**Lattice parameter c, lattice parameter b and formation energy for a set of crystals of space group P2**

The table below lists the lattice parameter c, lattice parameter b and formation energy of 11 crystals of space group P2, as calculated with LDA in VASP.

| crystal | c (Å) | b (Å) | formation energy (eV/atom) |
|---|---|---|---|
| SiGe2Pb | 3.915 | 7.60 | 0.3065 |
| SiGe2Sn | 3.904 | 7.34 | 0.2168 |
| WSiGeO6 | 5.164 | 6.41 | −2.1623 |
| SiGeSnO6 | 5.453 | 5.96 | −2.1541 |
| AlSiGeO6 | 5.222 | 5.90 | −2.4249 |
| ZnCdW2O8 | 4.970 | 5.77 | −2.2163 |
| NbVIn2O8 | 4.999 | 5.67 | −2.4976 |
| Sc2TaNbO8 | 5.051 | 5.61 | −3.5467 |
| Hf2TiSnO8 | 5.832 | 5.50 | −3.3092 |
| YScTa2O8 | 5.129 | 5.48 | −3.6118 |
| LuYTa2O8 | 5.205 | 5.30 | −3.7015 |

The lattice parameter b is largest for SiGe2Pb, which reaches 7.60 Å, and smallest for LuYTa2O8, which has 5.30 Å. A general tendency may be observed here: the larger the lattice parameter b, the higher, as a rule, the formation energy. One exception is WSiGeO6. Its lattice parameter b of 6.41 Å exceeds the 5.96 Å of SiGeSnO6, while its formation energy, at −2.1623 eV/atom, is lower than that of SiGeSnO6, at −2.1541 eV/atom. For the 5 crystals that contain germanium, the mean lattice parameter b amounts to 6.64 Å, compared with 5.55 Å for the remainder of the table.